Calculated values of maximum zone-centre phonon frequency without LO shift and density for 10 crystals of three elements are collected in the table. The calculations used SevenNet-l3i5 in SevenNet 0.13.0.

```
crystal	structure	max. phonon at Γ, no LO shift (cm⁻¹)	density (g/cm³)
AlCuF4	P-43m	697.3	3.2
TaNbSe5	I4mm	277.2	3.8
AlBAs2	R3m	578.6	4.1
Y2Br3N	Ibam	582.6	4.8
Cd2TeSe	R3m	164.2	5.4
SnTeO4	Cmmm	605.0	6.3
MgBi2O6	C2/m	631.4	6.9
ZrReB4	P-6m2	963.5	8.7
Pt4Bi7Sb	R3	147.6	12.5
FeNiIr2	P-6m2	400.7	16.5
```

Across the table, the maximum zone-centre phonon frequency without LO shift and the density vary without a clear connection. At the top of the range, FeNiIr2 reaches a density of 16.5 g/cm³. At the bottom stands AlCuF4 with 3.2 g/cm³.